**A computational survey of net spin moments per atom in crystals that contain oxygen**

I calculated the net spin moments per atom of 8 crystals that contain oxygen with optB86b-vdW+U in VASP and list the results in the table below. The structures used here had been relaxed beforehand with PBEsol, a different method. I list the mean atomic mass for reference. It follows from the chemical formula rather than from the calculations.

```
crystal,structure,mean atomic mass (u),net moment per atom (μB)
MgCd2CoO4,Cm,47,0.00
Fe2SeO,Cmmm,52,0.00
MnAl2O4,spinel,25,0.00
TiCrO4,Pmn2_1,27,0.33
Ce2SO2,P-3m1,69,0.40
TiMnO4,Pmn2_1,28,0.50
Gd2O3,P-3m1,72,2.80
Gd4BiSbO4,P4/mmm,102,2.80
```

Crystals with a larger net spin moment per atom tend to have a higher mean atomic mass as well. An exception: TiCrO4 has a larger net spin moment per atom than MgCd2CoO4 (0.33 μB against 0.00 μB), yet its mean atomic mass of 27 u is lower than the 47 u of MgCd2CoO4.